For 16 crystals that contain selenium, the density of states near the Fermi level and formation energy given here come from PBE calculations run in GPAW 26.7.0. The mean atomic mass needs no calculation of the crystal and is derived from the formula alone.

| crystal | DOS within 0.2 eV of the Fermi level (states/eV per atom) | formation energy (eV/atom) | mean atomic mass (u) |
|---|---|---|---|
| LaTiSeO2 (P4/mmm) | 0.40 | -2.28 | 60 |
| In4TeSeO4 (C2/m) | 0.24 | -1.04 | 73 |
| ScInGeSe4 (I-4m2) | 0.24 | -0.73 | 78 |
| ZnCd2NiSe4 (Pm) | 0.42 | -0.43 | 83 |
| InCuSe2 (R3m) | 0.15 | -0.40 | 84 |
| MgAg2SnSe4 (C2/m) | 0.34 | -0.44 | 84 |
| GeSnSe4 (Cmmm) | 0.45 | -0.03 | 85 |
| ZnSnSe2 (R-3m) | 0.13 | -0.39 | 86 |
| MgCdSn2Se4 (Cmmm) | 0.15 | -0.60 | 86 |
| MoTeSe6 (P4/mmm) | 0.72 | 0.44 | 87 |
| ZrHfTiSe6 (P3m1) | 0.48 | -0.92 | 88 |
| KIn2AgSe2 (P-3m1) | 0.24 | -0.51 | 89 |
| LaGaSe3 (cubic perovskite) | 0.33 | -0.90 | 89 |
| Ba2TiSnSe6 (Pmm2) | 0.30 | -1.17 | 92 |
| Au2As2TeSe2S3 (Cm) | 0.37 | 0.03 | 93 |
| Ir3Te5Se (Cm) | 0.20 | -0.30 | 144 |

The density of states near the Fermi level ranges from 0.13 states/eV per atom for ZnSnSe2 to 0.72 states/eV per atom for MoTeSe6. In this set, densities of states near the Fermi level and formation energies vary without any clear connection.